### Table of ionisation energy, surface energy and band gap, films that contain aluminium

Calculated ionisation energy, surface energy and band gap for 9 films that contain aluminium follow. Method: PBE, program: Quantum ESPRESSO.

| crystal | crystal structure | film | ionisation energy (eV) | surface energy (J/m²) | band gap (eV) |
|---|---|---|---|---|---|
| AlH3(010) | Pnnm | 3.7 Å | 6.21 | 0.4 | 3.27 |
| Al2GaP2N(100) | I-4m2 | 3.7 Å | 5.09 | 0.6 | 1.46 |
| AlGaInAs3(010) | Cm | 8.3 Å | 5.07 | 0.5 | 1.22 |
| Al2In3As4P(11-20) | R3m | 8.4 Å | 5.13 | 0.5 | 1.17 |
| AlInP2(11-20) | R3m | 10.1 Å | 5.45 | 0.7 | 1.15 |
| AlN(110) | rock salt | 7.2 Å | 4.52 | 3.2 | 0.70 |
| AlSb(110) | zinc blende | 19.8 Å | 4.81 | 0.5 | 0.70 |
| Al2CO(010) | Ima2 | 7.8 Å | 4.19 | 1.3 | 0.58 |
| AlInCu2Se4(11-20) | P-3m1 | 9.9 Å | 5.48 | 0.2 | 0.57 |

Ionisation energy is highest for AlH3(010), at 6.21 eV, and lowest for Al2CO(010), at 4.19 eV. As a rule, the surface energy is lower in crystals whose ionisation energy is higher. AlInP2(11-20) and AlGaInAs3(010) break the pattern. Ionisation energy: 5.45 eV for AlInP2(11-20), 5.07 eV for AlGaInAs3(010). Surface energy: 0.7 J/m² for AlInP2(11-20), 0.5 J/m² for AlGaInAs3(010), so the surface energy of AlInP2(11-20) is higher.